Below are 14 crystals that contain tin with their elastic constant C11, Poisson's ratio, elastic constant C12 and longitudinal speed of sound. All values are calculated, with PET-OMat-S in UPET.

| crystal | structure | C11 (GPa) | Poisson's ratio | C12 (GPa) | longitudinal speed of sound (km/s) |
|---|---|---|---|---|---|
| CsRbSnI6 | F-43m | 12.8 | 0.32 | 7.97 | 1.870 |
| CdAuSn2 | P-3m1 | 57.7 | 0.38 | 36.33 | 2.534 |
| SnSe | P4_2/mmc | 36.2 | 0.40 | 13.84 | 2.791 |
| NdSn2Pb | P4/mmm | 60.8 | 0.38 | 41.65 | 2.799 |
| SnPb2SeS2 | I4/mmm | 79.6 | 0.29 | 51.85 | 3.409 |
| NiAuSnSb | P3m1 | 129.7 | 0.34 | 67.69 | 3.661 |
| SrCdSn2P4 | I-4 | 69.9 | 0.38 | 41.30 | 3.726 |
| PbSnS2 | R-3m | 87.8 | 0.29 | 30.30 | 3.793 |
| In2Pd9Sn | P-3m1 | 211.9 | 0.37 | 112.41 | 4.212 |
| SiGe4Sn3 | P-43m | 78.6 | 0.25 | 36.34 | 4.248 |
| Sc3GeSn | Pm-3m | 177.9 | 0.25 | 5.38 | 5.127 |
| ZnSnN2 | P-4m2 | 258.4 | 0.28 | 49.16 | 5.950 |
| CsYSn2O6 | P4/mmm | 241.6 | 0.25 | 92.61 | 6.119 |
| ZnGa2SnN4 | I-42m | 209.9 | 0.26 | 110.63 | 6.476 |

Where the Poisson's ratio is higher, the longitudinal speed of sound tends to be lower. One deviation concerns SrCdSn2P4 and CsRbSnI6: with 0.38 against 0.32, SrCdSn2P4 has the higher Poisson's ratio, yet its longitudinal speed of sound, 3.726 km/s, is higher than the 1.870 km/s of CsRbSnI6.